For 14 crystals that contain silicon I calculated the effective electron mass and minimum optical phonon frequency with PBE+D3(BJ), using VASP 6.6.1, and the following table sets out the results.

```
crystal  structure  electron mass (mₑ)  min. optical phonon at Γ (cm⁻¹)
SiCO4         Cmmm                0.55                           -696.6
SiPbCl6       P312                1.30                            -39.6
SiGeS4       P-4m2                0.42                             42.6
SiS2      P4_2/nmc                0.38                             46.5
GeSiC2       P-6m2                0.40                             47.8
SiSe2         Ibam                0.58                             56.0
SiPCl         Ima2                0.70                             68.8
SiPBr         Ima2                0.50                             79.7
SiPbCS         R3m                0.26                             82.1
SiPbN2         R3m                0.40                            118.5
BaSiN2         R3m                0.24                            119.2
ZnSiN2        P3m1                0.23                            161.5
ZnSiN2         R3m                0.22                            163.8
SiSeS         P3m1                0.32                            177.6
```

- At one end of the range in effective electron mass stands SiPbCl6 with 1.30 mₑ, at the other ZnSiN2 (R3m) with 0.22 mₑ.
- Where the effective electron mass is larger, the minimum optical phonon frequency is mostly lower.
- Compare SiPCl and SiGeS4. The effective electron mass is 0.70 mₑ for SiPCl and 0.42 mₑ for SiGeS4, the minimum optical phonon frequency 68.8 cm⁻¹ and 42.6 cm⁻¹. Here the crystal with the larger effective electron mass has the higher minimum optical phonon frequency, contrary to the trend.
- Here is another case that does not fit. Compared with SiS2, SiPBr has the larger effective electron mass, 0.50 mₑ against 0.38 mₑ, and still its minimum optical phonon frequency is higher: 79.7 cm⁻¹ as opposed to 46.5 cm⁻¹.
- The mean effective electron mass is 0.27 mₑ for the 4 crystals that contain nitrogen and 0.54 mₑ for all others.

I follow the usual convention here and print imaginary phonon frequencies with a minus sign. Whenever one appears, the structure in this form is not stable.